# Calculated formation energy, mean nearest-neighbour distance and density of crystals of space group Imm2 that contain selenium

The formation energy, mean nearest-neighbour distance and density of 13 crystals of space group Imm2 that contain selenium were computed with PET-OMAD-S. UPET was used for all runs, and the table shows the results.

| crystal | formation energy (eV/atom) | mean nearest-neighbour distance (Å) | density (g/cm³) |
|---|---|---|---|
| Zr8TeSe3N8 | −1.7232 | 2.294 | 6.543 |
| Cu2GeSe3 | −0.2313 | 2.372 | 5.717 |
| Mg3SeS2 | −1.3473 | 2.465 | 2.525 |
| Mg3Se2S | −1.2783 | 2.491 | 2.923 |
| BeCd4Te3Se2 | −0.4173 | 2.626 | 5.691 |
| Zn2PbTe2Se | −0.3296 | 2.634 | 5.989 |
| Hg3TeSeS | −0.1588 | 2.640 | 7.896 |
| Mg6Zn2Te7Se | −0.6880 | 2.685 | 5.182 |
| Cd2PbTe2Se | −0.3264 | 2.782 | 5.948 |
| Hg2PbTe2Se | −0.1501 | 2.796 | 7.250 |
| BiAs3Te4Se2 | 0.0032 | 2.855 | 7.004 |
| In3BiTe4Se2 | −0.1866 | 2.977 | 7.152 |
| BiSb3Te5Se | −0.0525 | 3.038 | 7.116 |

As a tendency, the density is higher in crystals whose formation energy is higher. An exception to the trend: BeCd4Te3Se2 has a higher formation energy than Zr8TeSe3N8 (−0.4173 eV/atom against −1.7232 eV/atom), but a lower density (5.691 g/cm³ against 6.543 g/cm³). Hg3TeSeS has the highest density in the table, 7.896 g/cm³. Mg3SeS2 has the lowest, 2.525 g/cm³. Consider the series Zn2PbTe2Se 5.989 g/cm³, Cd2PbTe2Se 5.948 g/cm³, Hg2PbTe2Se 7.250 g/cm³. One element moves down its group, but the density does not follow a single direction. The mean density is 3.543 g/cm³ for the 3 crystals that contain magnesium, and 6.631 g/cm³ for the others.

Some of these crystals exist only on paper. The calculations do not show whether all of them can be made.